For each of 8 crystals that contain aluminium, the table gives the density and band gap as calculated with r2SCAN in VASP.

| crystal | structure | density (g/cm³) | band gap (eV) |
|---|---|---|---|
| Al2Ni | I4/mcm | 4.601 | 0.0 |
| TiAl2W | Pmmm | 7.660 | 0.0 |
| Nb4AlRuC2 | P-3m1 | 7.671 | 0.0 |
| Sc3Al2N5 | I4/mmm | 4.152 | 0.7 |
| Al3Ga3Sb4As2 | Cm | 4.767 | 0.8 |
| AlB3As4 | P-43m | 4.659 | 1.1 |
| AlGa4As3P2 | Cm | 4.527 | 1.6 |
| ScAl2N3 | I-4m2 | 3.334 | 2.9 |

Where the band gap is larger, the density is mostly lower. An exception to this is Al3Ga3Sb4As2. Its band gap (0.8 eV) is larger than that of Al2Ni (0.0 eV), yet its density (4.767 g/cm³) is higher than the 4.601 g/cm³ of Al2Ni. AlB3As4 and Sc3Al2N5 likewise do not follow the tendency. With 1.1 eV against 0.7 eV, AlB3As4 has the larger band gap, while its density, 4.659 g/cm³, is higher than the 4.152 g/cm³ of Sc3Al2N5.